Below are 15 crystals that contain copper with their density and mean nearest-neighbour distance. All values were calculated with EAM in LAMMPS 22 Jul 2025.

```
crystal,structure,density (g/cm³),mean nearest-neighbour distance (Å)
Co5Cu,Cm,8.825,2.495
NiCu2Pt,Cm,13.476,2.522
FeCoNiCu,Pmm2,8.619,2.501
NiCu9,P-6m2,8.850,2.548
Ni2CuAu5,P2/m,16.065,2.703
Cu3Ag,C2/m,9.266,2.593
NiCu5,P-3m1,8.928,2.534
Co7Cu2Ag3,P3m1,9.228,2.541
CuW3,P2/m,16.580,2.675
CuPtW2,Pmm2,16.705,2.758
NiCu3Pt,R3m,12.165,2.540
Fe2Ni5Cu,Pmmm,8.661,2.502
NiCu4Ag3,Cm,9.354,2.606
CuW3,Fm-3m,16.655,2.711
NiCu2Pt,F-43m,13.356,2.487
```

If you compare two crystals, the one with the higher density usually has the larger mean nearest-neighbour distance as well. The trend breaks down for NiCu2Pt (F-43m) and NiCu9. Although NiCu2Pt (F-43m) has the higher density of the two (13.356 g/cm³ and 8.850 g/cm³), its mean nearest-neighbour distance is smaller than that of NiCu9 (2.487 Å and 2.548 Å).

The same happens with NiCu2Pt (Cm) and Cu3Ag. NiCu2Pt (Cm) has the higher density, at 13.476 g/cm³ compared with 9.266 g/cm³, and yet its mean nearest-neighbour distance is smaller, at 2.522 Å compared with 2.593 Å for Cu3Ag. The mean nearest-neighbour distance ranges from 2.487 Å for NiCu2Pt (F-43m) up to 2.758 Å for CuPtW2.